### Calculated values of density, volume per atom and formation energy for crystals of space group Cm that contain sulfur

The density, volume per atom and formation energy of 9 crystals of space group Cm that contain sulfur were computed at the PBEsol level with VASP. The table below gives the results. The mean atomic masses were derived from the formulas alone.

```
crystal      density (g/cm³)  volume per atom (Å³)  mean atomic mass (u)  formation energy (eV/atom)
Sn4TeSe2S5             5.076                 25.10                 76.72                       -0.35
Cd3HgTe3S              6.215                 31.82                119.08                       -0.33
Mg3Zn2Se2S3            3.383                 22.47                 45.78                       -1.08
Co3Ni3Sn4S4            7.409                 15.30                 68.28                       -0.45
GaAgHg2Se3S            6.854                 25.67                105.97                       -0.31
Mg3CdSe2S2             3.407                 24.82                 50.92                       -1.12
Ni2TeS                 6.696                 17.18                 69.26                       -0.30
CuAg2C3S3N3            3.175                 19.76                 37.79                        0.22
AlInS3                 3.825                 20.66                 47.60                       -0.79
```

- The density was highest for Co3Ni3Sn4S4, with 7.409 g/cm³, and lowest for CuAg2C3S3N3, with 3.175 g/cm³.
- Where the density was higher, the mean atomic mass was usually higher too.
- Against this, Co3Ni3Sn4S4 had a higher density than Cd3HgTe3S (7.409 g/cm³ and 6.215 g/cm³), while its mean atomic mass was lower (68.28 u and 119.08 u).
- Despite heavier atoms, Cd3HgTe3S fell below Co3Ni3Sn4S4 in density. The larger volume per atom of Cd3HgTe3S, 31.82 Å³ against 15.30 Å³, explained this, as density is the mean atomic mass over the volume per atom.